### Films with (100) faces that contain tin: electron affinity and minimum direct gap

Listed below are 7 films with (100) faces that contain tin. Their electron affinity and minimum direct gap were calculated in GPAW with HSE06@PBE. Prior structure relaxation: r2SCAN.

```
crystal         crystal structure              film  electron affinity (eV)  minimum direct gap (eV)
SnO2(100)                    Pbcn             9.5 Å                   6.529                     2.87
HfSnO4(100)                  Cmmm            13.4 Å                   5.531                     3.29
GeSnO4(100)                 I-4m2             5.8 Å                   4.764                     3.25
ZnSn2O3(100)                 C2/m             4.4 Å                   3.628                     1.71
Si3Sn(100)                   P2/m  11.4 Å, H-capped                   3.607                     1.25
BeCdSn2P4(100)                I-4             5.7 Å                   3.440                     1.60
Si2Ge3Sn(100)               I-4m2   6.1 Å, H-capped                   3.092                     1.68
```

Mostly, a crystal with a larger electron affinity also has a larger minimum direct gap. An exception is Si3Sn(100): its electron affinity is larger than that of Si2Ge3Sn(100) (3.607 eV against 3.092 eV), yet its minimum direct gap is smaller (1.25 eV against 1.68 eV). For the 4 crystals that contain oxygen, the mean minimum direct gap is 2.78 eV, compared with 1.51 eV for the rest.